## Table of crystals of space group Pm-3m with elastic constant C12 and Poisson's ratio

The numbers below are calculated, not measured: elastic constant C12 and Poisson's ratio for 10 crystals of space group Pm-3m, obtained with PBEsol in GPAW 26.7.0.

| crystal | C12 (GPa) | Poisson's ratio |
|---|---|---|
| Ba3PbS4 | 17 | 0.2732 |
| Ba3GeS4 | 17 | 0.2776 |
| Sc3PbB | 28 | 0.1742 |
| YB6 | 31 | 0.3043 |
| Y3TlC | 34 | 0.1799 |
| Sr3ZnO4 | 54 | 0.2528 |
| Ti3AuC | 82 | 0.2363 |
| Fe4N | 106 | 0.3259 |
| Zr3TiN4 | 115 | 0.2449 |
| GaFe3C | 136 | 0.3172 |

If you compare the Poisson's ratio column with the elastic constant C12 column, there is no clear pattern between them in this set.